# Band gap and lattice parameter a for a set of crystals of space group P-3m1 that contain tellurium

We calculated the band gap and lattice parameter a of 8 crystals of space group P-3m1 that contain tellurium with r2SCAN. The calculations used the unnamed code. The table gives the results.

```
crystal,band gap (eV),a (Å)
HfPdTe4,0.00,4.013
TiPdTe4,0.00,3.947
ZrPdTe4,0.00,4.025
Sn3TeS2,0.00,4.248
Ge3TeS2,0.22,3.962
Pb3TeS2,0.83,4.356
Pb3Te2S,0.91,4.489
CaCu2Te2,1.30,4.355
```

For the 3 crystals that contain palladium, the band gap averages 0.00 eV. The remaining crystals average 0.65 eV. A trend links the two properties. When the lattice parameter a is larger, the band gap is usually larger as well. An exception is Sn3TeS2. Its lattice parameter a of 4.248 Å is larger than the 3.962 Å of Ge3TeS2. Its band gap of 0.00 eV is smaller than the 0.22 eV of Ge3TeS2.